## Reading a table of crystals of three elements: effective hole mass, effective electron mass and minimum direct gap

The effective hole mass, effective electron mass and minimum direct gap of 10 crystals of three elements appear in the table that follows. They come from calculations with PBE, carried out in Quantum ESPRESSO 7.5. The mean atomic mass is not a result of the calculations. It follows directly from the chemical formula.

| crystal | mean atomic mass (u) | hole mass (mₑ) | electron mass (mₑ) | minimum direct gap (eV) |
|---|---|---|---|---|
| Al2HgTe4 (I-4) | 109.28 | 0.256 | 0.140 | 1.081 |
| Sc5InN6 (R32) | 35.30 | 0.578 | 0.565 | 1.984 |
| Sr4P2O (I4/mmm) | 61.20 | 0.626 | 0.295 | 1.300 |
| Li8Te3O (Pm-3m) | 37.86 | 0.634 | 0.386 | 1.658 |
| AlGaS3 (R3c) | 38.58 | 0.638 | 0.155 | 1.511 |
| Al3GaS6 (R3) | 34.30 | 0.660 | 0.686 | 2.057 |
| ScGa3O6 (P-3m1) | 35.01 | 0.713 | 0.289 | 2.191 |
| Al7InN8 (P3m1) | 25.98 | 0.810 | 0.462 | 1.428 |
| K2BrCl (P4mm) | 48.39 | 1.282 | 0.371 | 4.239 |
| K2HCl (R-3m) | 28.66 | 4.980 | 0.511 | 4.159 |

The effective electron mass is largest for Al3GaS6 (0.686 mₑ) and smallest for Al2HgTe4 (0.140 mₑ). The effective electron mass and the mean atomic mass broadly move in opposite directions: the crystals with a larger effective electron mass are, for the most part, those with a lower mean atomic mass. Compare Sc5InN6 with Al7InN8: Sc5InN6 has the larger effective electron mass, 0.565 mₑ as against 0.462 mₑ, and yet its mean atomic mass (35.30 u) is higher than that of Al7InN8 (25.98 u).